**Calculated band gap, electron affinity and ionisation energy of single layers**

The table lists the band gap, electron affinity and ionisation energy of 8 single layers, all calculated with r2SCAN+D3(BJ) in GPAW.

\begin{tabular}{lrrr}
\hline
crystal & band gap (eV) & electron affinity (eV) & ionisation energy (eV) \\
\hline
GeAs & 1.810 & 3.69 & 5.499 \\
ZrHf3Se8 & 0.913 & 5.00 & 5.913 \\
ZrPtSn2Se8 & 0.632 & 5.46 & 6.092 \\
As2S3 & 2.533 & 3.59 & 6.127 \\
GaIn2Se3 & 2.158 & 4.01 & 6.168 \\
HgI2 & 2.301 & 4.15 & 6.456 \\
Hf3SeS5 & 1.513 & 5.04 & 6.553 \\
BiI3 & 2.918 & 3.83 & 6.753 \\
\hline
\end{tabular}

Where the band gap is larger, the electron affinity is usually smaller. With a band gap of 2.301 eV, HgI2 exceeds GeAs (1.810 eV) in this respect, yet the electron affinity of HgI2, 4.15 eV, is larger than that of GeAs, 3.69 eV.